Calculations with LDA in VASP provided the minimum direct gaps of 17 crystals that contain strontium, which are listed in the table below. Structural relaxation preceded these calculations and was performed with PBE. The mean atomic mass follows from the chemical formula, so it does not depend on the calculations.

| crystal | minimum direct gap (eV) | mean atomic mass (u) |
|---|---|---|
| SrHf2PbO6 (P4mm) | 3.3 | 74.8 |
| SrZr2PbO6 (I-42m) | 3.3 | 57.3 |
| SrZr2PbO6 (P4mm) | 3.2 | 57.3 |
| Sr2ZrPbO6 (C2/m) | 1.9 | 57.0 |
| Sr2TaInO6 (Fm-3m) | 3.9 | 56.7 |
| SrWO4 (I4_1/amd) | 4.4 | 55.9 |
| Sr2ZrHfO6 (P4/mmm) | 3.6 | 54.1 |
| Sr2In2O5 (Ima2) | 0.9 | 53.9 |
| SrSnO3 (Imma) | 1.6 | 50.9 |
| Sr2H3I (P-3m1) | 2.3 | 50.9 |
| BaSrZr2O6 (Amm2) | 3.4 | 50.3 |
| BaSrZr2O6 (I-42m) | 3.4 | 50.3 |
| SrZr2SnO6 (Pmm2) | 3.1 | 48.5 |
| SrCaSn2O6 (P4/mmm) | 2.1 | 46.1 |
| Sr2TiSnO6 (Pmm2) | 2.9 | 43.8 |
| SrF2 (fluorite) | 6.5 | 41.9 |
| Sr2NbAlO6 (P4/mmm) | 1.0 | 39.1 |

The minimum direct gap ranges from 0.9 eV for Sr2In2O5 to 6.5 eV for SrF2. Within this set, the mean atomic mass does not follow the minimum direct gap in any clear way. These calculations leave open whether every crystal listed can be made, and several exist only on paper.